This table holds the effective electron mass and band gap for 7 crystals that contain scandium. None of it is measured: the numbers were computed with LDA, using CP2K. Before these calculations, all structures had been relaxed with r2SCAN. We list the mean atomic mass for reference only, since it comes from the formula and not from the calculations. With LDA, calculated band gaps usually come out smaller than measured ones.

```
crystal	mean atomic mass (u)	electron mass (mₑ)	band gap (eV)
YScIn2N4 (P4mm)	52.44	0.27	0.490
ScSbO3 (R3m)	42.94	0.63	3.240
LaY2Sc3O9 (Cm)	39.71	1.00	3.174
Sc5InN6 (P-6m2)	35.30	0.59	1.008
YScAl2N4 (P4/mmm)	30.48	0.26	0.317
ScOF (P2_1/c)	26.65	2.44	4.406
Sc2BN3 (P6_3mc)	23.79	0.39	2.200
```

No crystal in the table has an effective electron mass above that of ScOF (2.44 mₑ) or below that of YScAl2N4 (0.26 mₑ). If you sort by band gap, you will see the effective electron mass climb along with it for most of the crystals, though not for every one. An exception to watch for is ScSbO3. Its band gap of 3.240 eV is above the 3.174 eV of LaY2Sc3O9, and still its effective electron mass (0.63 mₑ) is smaller than that of LaY2Sc3O9 (1.00 mₑ). The mean effective electron mass is 1.36 mₑ among the 3 crystals that contain oxygen and 0.38 mₑ among the rest.